Below are 10 point defects in crystals that contain tin with their maximum atomic spin moment and maximum gap near the Fermi level. The values come from calculations with PBE, run in GPAW 26.7.0.

| crystal | crystal structure | defect | max. spin moment of an atom (μB) | max. gap near the Fermi level (eV) |
|---|---|---|---|---|
| ZnSnBr6 | – | Al-doped, sheet, cell of 32 atoms | 0.1 | 1.876 |
| ZnSnN2 | R3m | Zn vacancy, cell of 27 atoms | 0.2 | 0.202 |
| BaSn2PbF8 | – | F vacancy (site 4 of 4), sheet, cell of 23 atoms | 0.2 | 2.640 |
| Cs2SnI3Br3 | Fmm2 | Se-doped, cell of 36 atoms | 0.3 | 0.361 |
| Hf2SiSnO8 | I-4m2 | Hf vacancy (4-fold site), cell of 23 atoms | 0.3 | 2.712 |
| Rb2SnBr6 | Fm-3m | 4.17% Te | 0.3 | 0.373 |
| MgCdSn2O6 | R3 | Sn vacancy (site 1 of 2), cell of 39 atoms | 0.4 | 1.129 |
| Si2Ge3SnN8 | Pm | V-doped, cell of 28 atoms | 0.9 | 1.170 |
| BaSnO3 | cubic perovskite | V-doped, cell of 40 atoms | 0.9 | 1.139 |
| Ba2TiSnO6 | Fm-3m | Ti-on-Ba antisite, cell of 30 atoms | 0.9 | 2.345 |

The maximum gap near the Fermi level ranges from 0.202 eV for the Zn vacancy in ZnSnN2 to 2.712 eV for the Hf vacancy in Hf2SiSnO8. No clear tendency connects the maximum gap near the Fermi level with the maximum atomic spin moment in these crystals. The Sn vacancy in MgCdSn2O6 and V-doped BaSnO3 are close in maximum gap near the Fermi level (1.129 eV and 1.139 eV). They are far apart in maximum atomic spin moment (0.4 μB and 0.9 μB). The mean maximum gap near the Fermi level is 2.041 eV for the crystals that contain barium. There are 3 of them. The mean for all other crystals is 1.118 eV.